Calculations with PBE+D3(BJ) in VASP 6.6.1 were carried out for 9 sheets that contain scandium, and the resulting mean nearest-neighbour distance, layer spacing and interlayer binding energy are tabulated below.

```
crystal                       form  mean nearest-neighbour distance (Å)  layer spacing (Å)  binding energy of the two layers (J/m²)
ScSbTeSe2     parallel, Te over Se                                2.803              10.40                                     0.27
Sc2Te2Se   turned 180°, Te over Se                                2.775              10.35                                     0.27
Sc2CdSe4   turned 180°, Se over Sc                                2.554              12.96                                     0.30
ScInTe2S    turned 180°, S over In                                2.756               9.61                                     0.35
ScSbTe2Se  turned 180°, Se over Sc                                2.847               9.95                                     0.37
ScGaS3          parallel, S over S                                2.339               9.57                                     0.23
ScGeSbSe4  turned 180°, Se over Sb                                2.673              12.84                                     0.37
ScBiTeSe2  turned 180°, Te over Sc                                2.830               9.79                                     0.36
ScSbTe3       parallel, Te over Sb                                2.924              10.23                                     0.39
```

Among the crystals listed, the layer spacing is largest for Sc2CdSe4 at 12.96 Å and smallest for ScGaS3 at 9.57 Å. For these crystals, the layer spacing shows no clear dependence on the interlayer binding energy. The mean layer spacing is 10.05 Å for the 6 crystals that contain tellurium and 11.79 Å for all others in the table.